## Calculated density of states near the Fermi level and work function of films that contain sodium

The following table brings together 8 films that contain sodium, with density of states near the Fermi level and work function for each, as calculated with r2SCAN in the program VASP.

```
crystal	crystal structure	film	DOS within 0.2 eV of the Fermi level (states/eV per atom)	work function (eV)
Na6ZnGe2(010)	C2/m	5.2 Å	0.24	2.2
NaMoO2(11-20)	R-3m	8.5 Å	0.35	2.3
NaBi(110)	P4/mmm	19.2 Å	0.43	3.1
NaLi(110)	–	10 Å, Na at the surface	0.47	3.2
Th3Na(111)	Cu3Au type	5.7 Å	1.53	3.5
NaAlGe(100)	P4/nmm	6.2 Å	0.26	3.7
NaAlSi(100)	P4/nmm	6.2 Å	0.29	3.9
NaCu4S4(11-20)	P-3m1	3.8 Å	0.24	4.3
```

Knowing the density of states near the Fermi level of a crystal here says little about its work function, as the two do not follow each other in any clear way. The largest work function in the table belongs to NaCu4S4(11-20), at 4.3 eV, while Na6ZnGe2(010) sits at the other end with 2.2 eV.